This table lists the formation energy and band gap of 8 crystals of three elements, as calculated with LAK in VASP.

| crystal | formation energy (eV/atom) | band gap (eV) |
|---|---|---|
| ZrTa3Si4 (Pm) | -0.4938 | 0.00 |
| TaSiGe (F222) | -0.1590 | 0.00 |
| CsPbI3 (cubic perovskite) | -1.3331 | 2.00 |
| Nb5C2N3 (P-6m2) | -0.8806 | 0.00 |
| TaAlFe2 (Heusler) | -0.0994 | 1.10 |
| GeSnC2 (P-4m2) | 0.6173 | 2.03 |
| RbBrO3 (R3m) | -0.8209 | 4.33 |
| Pb4Te3Se (Pm-3m) | -0.5263 | 0.80 |

For this set of crystals, formation energy and band gap vary without any clear connection. Of the crystals in the table, 3 contain tantalum. Their mean band gap is 0.37 eV, while the remaining ones average 1.83 eV.